The table below lists the volume per atom, density and Fermi velocity of 13 crystals that contain carbon. All values were calculated with HSE06 in the unnamed code.

| crystal | structure | volume per atom (Å³) | density (g/cm³) | mean Fermi velocity (×10⁵ m/s) |
|---|---|---|---|---|
| MoC | WC type | 10.121 | 8.86 | 6.433 |
| TiTaCN | R3m | 10.258 | 10.31 | 7.874 |
| TaMoCN | R3m | 10.650 | 11.81 | 7.267 |
| TaNbCN | R3m | 10.873 | 11.45 | 9.805 |
| ZrTiCN | R3m | 11.024 | 6.22 | 8.264 |
| TaC | WC type | 11.408 | 14.04 | 4.432 |
| V2GaC | R3m | 11.533 | 6.61 | 4.227 |
| ZrTaC2 | R-3m | 11.845 | 10.38 | 8.815 |
| ZrHfCN | R3m | 12.220 | 10.05 | 9.920 |
| GaMo2C | R3m | 12.999 | 8.74 | 6.141 |
| Ta2C | R-3m | 13.859 | 14.93 | 4.296 |
| Ta2GaC | R3m | 14.129 | 13.03 | 6.434 |
| Hf2InC | R3m | 17.662 | 11.37 | 7.670 |

At 9.920 ×10⁵ m/s, ZrHfCN tops the table in Fermi velocity, while V2GaC sits at the bottom with 4.227 ×10⁵ m/s. Within this table, the Fermi velocity and the density look unrelated.